Crystals with the Heusler structure: elastic constant C12 and lattice parameter a

Tabulated are calculated elastic constant C12 and lattice parameter a (rev-vdW-DF2, CP2K) for 7 crystals with the Heusler structure.

| crystal | C12 (GPa) | a (Å) |
|---|---|---|
| LiPd2Sn | 103.49 | 6.384 |
| LiPd2Sb | 98.42 | 6.412 |
| LiIn2Rh | 81.40 | 6.524 |
| LiIn2Ir | 95.29 | 6.532 |
| Sc2ZnPd | 78.83 | 6.622 |
| Mg2ZnAg | 51.72 | 6.633 |
| ZnIn2Ag | 50.48 | 7.036 |

Among these crystals, ZnIn2Ag shows the largest lattice parameter a and LiPd2Sn the smallest, with 7.036 Å and 6.384 Å. A larger lattice parameter a tends to go with a lower elastic constant C12. Compared with LiIn2Rh, LiIn2Ir has a larger lattice parameter a, 6.532 Å against 6.524 Å, but a higher elastic constant C12, 95.29 GPa against 81.40 GPa. A mean lattice parameter a of 6.764 Å holds for the 3 crystals that contain zinc, compared with 6.463 Å for the others. Despite similar lattice parameters a, 6.622 Å and 6.633 Å, the elastic constant C12 of Sc2ZnPd (78.83 GPa) differs clearly from that of Mg2ZnAg (51.72 GPa).